Work function and mean nearest-neighbour distance for a set of films that contain lanthanum

The work function and mean nearest-neighbour distance given here for 12 films that contain lanthanum came from PBE calculations run in VASP.

```
crystal         crystal structure                     film  work function (eV)  mean nearest-neighbour distance (Å)
LaY(10-10)              NiAs type                    6.4 Å                3.08                                3.451
LaLu2Bi3(001)                   –  10 Å, Lu at the surface                4.15                                3.176
LaTe(001)                       –  10 Å, La at the surface                2.72                                3.150
La2ZnAu(110)               P4/mmm                   10.7 Å                2.94                                3.134
LaY2Te3(001)                    –   10 Å, Y at the surface                3.10                                3.076
CaLaSb4(010)                    –   9 Å, La at the surface                3.67                                3.023
LaScPt6(111)                    –   9 Å, La at the surface                3.06                                2.807
La2InCu2(101)              P4/mbm                    5.3 Å                2.71                                2.740
LaPdRuSn2(100)              I-4m2                    4.5 Å                4.05                                2.589
LaCoSi(100)                     –   8 Å, Si at the surface                3.00                                2.464
LaNi2P2(100)               I4/mmm                    8.0 Å                3.89                                2.363
LaNiC2(010)                  Amm2                    4.6 Å                3.31                                1.797
```

The table showed no evident trend linking the work function to the mean nearest-neighbour distance. Of all entries, LaY(10-10) had the largest mean nearest-neighbour distance, at 3.451 Å, and LaNiC2(010) the smallest, at 1.797 Å.